### Crystals that contain carbon compared by transverse speed of sound, elastic constant C12 and Poisson's ratio

Here we compare 13 crystals that contain carbon by their transverse speed of sound, elastic constant C12 and Poisson's ratio. The values are not measured but calculated, with SevenNet-l3i5 in SevenNet 0.13.0.

```
crystal	structure	transverse speed of sound (km/s)	C12 (GPa)	Poisson's ratio
VC	rock salt	5.10	124	0.29
TiTaC2	P4/mmm	4.41	227	0.23
Hf2TiNb2C5	R3m	4.26	143	0.23
Nb2Al3C4	P6_3/mmc	4.24	215	0.31
V2C	CdI2 type	3.62	127	0.34
SiSn3C4	P-43m	3.59	103	0.25
Zr3C2	R-3c	3.41	132	0.33
HfVCN	P3m1	3.40	214	0.32
NbWSi3C5	P3m1	3.07	115	0.36
Ta3Al3C5	P6_3/mmc	3.00	196	0.33
Zr2Hf2CN2	R3m	3.00	147	0.31
Hf2CO	R-3m	2.41	171	0.33
Sn9C	I-4	1.27	38	0.40
```

As a rule, though not always, the crystals whose Poisson's ratio is higher are those whose transverse speed of sound is lower. Not every pair fits, however. For V2C and Zr2Hf2CN2 the Poisson's ratio is 0.34 and 0.31, and the transverse speed of sound is 3.62 km/s and 3.00 km/s, so the higher Poisson's ratio here goes with the higher transverse speed of sound. The highest transverse speed of sound in the table belongs to VC, at 5.10 km/s, and the lowest to Sn9C, at 1.27 km/s.